We calculated the formation energy and minimum direct gap of 14 crystals that contain gallium with PBE, running CP2K 2026.2, and the values are set out in the table below.

```
crystal,formation energy (eV/atom),minimum direct gap (eV)
AlGa4As5 (Cm),-0.39,0.4
VGaSb4Se10 (Cm),-0.24,0.4
ScGaInN3 (I4mm),-0.44,0.7
AlGaSb2N4 (Pm),-0.02,0.7
AlGa4AsN6 (P3m1),-0.35,0.8
AlGa2As2P (Imm2),-0.44,1.0
GaInCdO4 (Imma),-1.50,1.0
AlGaS3 (Cm),-0.82,1.2
Al4GaIn2N7 (Imm2),-0.80,1.3
Sc5Ga2N7 (R-3m),-1.42,1.4
YAlGa4N6 (P3m1),-0.72,1.8
Ga3AlN4 (P3m1),-0.69,2.1
Lu2GaInO6 (P-6m2),-2.56,2.1
ZnGa2O4 (spinel),-1.75,2.5
```

The highest formation energy in the table was that of AlGaSb2N4, -0.02 eV/atom, and the lowest was that of Lu2GaInO6, -2.56 eV/atom. As a tendency, the formation energy decreased across the table as the minimum direct gap increased. One exception was Ga3AlN4: its minimum direct gap was larger than that of GaInCdO4 (2.1 eV against 1.0 eV), yet its formation energy, -0.69 eV/atom, was higher than the -1.50 eV/atom of GaInCdO4. Averaged over the 3 crystals that contain oxygen, the formation energy came to -1.94 eV/atom, against -0.58 eV/atom for the remaining crystals.